# Calculated formation energy and c-axis lattice thermal conductivity at 300 K for crystals that contain indium

The table lists the formation energy and c-axis lattice thermal conductivity at 300 K of 19 crystals that contain indium, all calculated with PET-MAD-S 1.6 in UPET.

\begin{tabular}{lrrr}
\hline
crystal & structure & formation energy (eV/atom) & c-axis lattice thermal conductivity at 300 K (W/(m K)) \\
\hline
ScInN2 & P-4m2 & -0.98 & 45 \\
Al2GaInN4 & P3m1 & -0.94 & 45 \\
ScInN2 & R3m & -0.99 & 43 \\
GaIn5P6 & P3m1 & -0.37 & 33 \\
ScIn5N6 & P3m1 & -0.42 & 32 \\
AlInAsP & P3m1 & -0.48 & 30 \\
AlGa2InP4 & P3m1 & -0.51 & 27 \\
AlIn2AsP2 & P3m1 & -0.45 & 26 \\
AlInAs2 & R3m & -0.47 & 20 \\
YAl2InN4 & I-4 & -1.20 & 18 \\
AlIn4As2P3 & R3m & -0.42 & 16 \\
AlIn3As2P2 & R3m & -0.42 & 14 \\
ScInN2 & R-3m & -1.08 & 13 \\
Ga2InAs2P & P3m1 & -0.40 & 13 \\
Al2GaIn2As5 & R3m & -0.46 & 11 \\
Al2InN3 & P-3m1 & -0.84 & 10 \\
ScAlInN3 & P3m1 & -1.12 & 10 \\
Al2GaIn2Sb5 & R3m & -0.23 & 9 \\
ScGa2InN4 & R-3m & -0.61 & 4 \\
\hline
\end{tabular}

We find no clear link between the c-axis lattice thermal conductivity at 300 K and the formation energy for this set of crystals.